Formation energy and volume per atom for a set of crystals that contain germanium

We calculated the formation energy and volume per atom of 11 crystals that contain germanium. The method was PBEsol, and the program was VASP 6.6.1.

```
crystal            formation energy (eV/atom)  volume per atom (Å³)
GeO2 (C2/m)                           −1.7520                  9.90
Ni3Si2Ge (Pmm2)                       −0.4411                 11.83
W3MoSi5Ge3 (P4mm)                     −0.3208                 13.93
Ti4Si3Ge (Fmmm)                       −0.5880                 14.48
CoGe2 (fluorite)                      −0.2131                 14.53
Si8GeC3 (Pm)                           0.3469                 15.13
PtGe2 (Cmce)                          −0.3394                 17.29
Ge3SeS2 (Immm)                        −0.2523                 19.86
Cd2GeSnP4 (Aem2)                      −0.0563                 23.69
Be2GeSnSb4 (I-4)                       0.0625                 26.35
GeSnTe2 (C2/m)                        −0.1745                 28.37
```

Si8GeC3 has the highest formation energy in the table, 0.3469 eV/atom. GeO2 has the lowest, −1.7520 eV/atom. In most cases, a crystal with a higher formation energy also has a larger volume per atom. This is a tendency, not a law. Compare Si8GeC3 and GeSnTe2: formation energy 0.3469 eV/atom and −0.1745 eV/atom, volume per atom 15.13 Å³ and 28.37 Å³. Here the crystal with the higher formation energy has the smaller volume per atom, against the trend.